For 20 crystals that contain cadmium we compute the band gap and volume per atom with LDA, using SIESTA 5.4.2, and collect the results in the table below. We derive the mean atomic mass from the formula alone, not from the calculations.

<table>
<tr><th>crystal</th><th>mean atomic mass (u)</th><th>band gap (eV)</th><th>volume per atom (Å³)</th></tr>
<tr><td>ZnAl2Ga2CdO8 (Imm2)</td><td>35.7</td><td>2.72</td><td>10.24</td></tr>
<tr><td>Cd2HgF6 (C2/m)</td><td>59.9</td><td>2.14</td><td>12.82</td></tr>
<tr><td>MgCd3Se2S2 (Cm)</td><td>72.9</td><td>1.20</td><td>25.29</td></tr>
<tr><td>CdGeO3 (R-3c)</td><td>46.6</td><td>1.13</td><td>10.21</td></tr>
<tr><td>CdSnO3 (R-3)</td><td>55.8</td><td>0.99</td><td>12.71</td></tr>
<tr><td>Cd3SeS2 (P3m1)</td><td>80.1</td><td>0.79</td><td>24.70</td></tr>
<tr><td>Zn2Cd4Te3S3 (C2)</td><td>88.3</td><td>0.66</td><td>26.48</td></tr>
<tr><td>MgIn4CdSe8 (F-43m)</td><td>87.7</td><td>0.43</td><td>25.71</td></tr>
<tr><td>Cd2TeSe (Pmn2_1)</td><td>107.8</td><td>0.41</td><td>30.48</td></tr>
<tr><td>MgZn3Cd4O8 (Pm)</td><td>49.9</td><td>0.33</td><td>13.28</td></tr>
<tr><td>Cd3Te2Se (P6_3mc)</td><td>111.9</td><td>0.30</td><td>30.63</td></tr>
<tr><td>MnZnCdSe3 (Imm2)</td><td>78.3</td><td>0.27</td><td>24.61</td></tr>
<tr><td>Cd2Sn2AsP3 (C2)</td><td>78.8</td><td>0.21</td><td>25.35</td></tr>
<tr><td>CdHgSeS (P222_1)</td><td>106.0</td><td>0.00</td><td>26.42</td></tr>
<tr><td>CdAg (WC type)</td><td>110.1</td><td>0.00</td><td>17.46</td></tr>
<tr><td>HgCdSe2 (P4/mmm)</td><td>117.7</td><td>0.00</td><td>22.32</td></tr>
<tr><td>CdHgSeS (Ima2)</td><td>106.0</td><td>0.00</td><td>26.43</td></tr>
<tr><td>Ga2Cd3O6 (R3m)</td><td>52.1</td><td>0.00</td><td>12.84</td></tr>
<tr><td>CdCuO2 (P-4m2)</td><td>52.0</td><td>0.00</td><td>11.28</td></tr>
<tr><td>Na5Cd2As3 (I4/mmm)</td><td>56.5</td><td>0.00</td><td>22.25</td></tr>
</table>

For the volume per atom, Cd3Te2Se marks the upper end of the table at 30.63 Å³, and CdGeO3 marks the lower end at 10.21 Å³. Crystals with a higher mean atomic mass mostly have a larger volume per atom as well. One exception concerns CdAg and Cd2Sn2AsP3: CdAg has the higher mean atomic mass, 110.1 u compared with 78.8 u, but its volume per atom, 17.46 Å³, is smaller than the 25.35 Å³ of Cd2Sn2AsP3.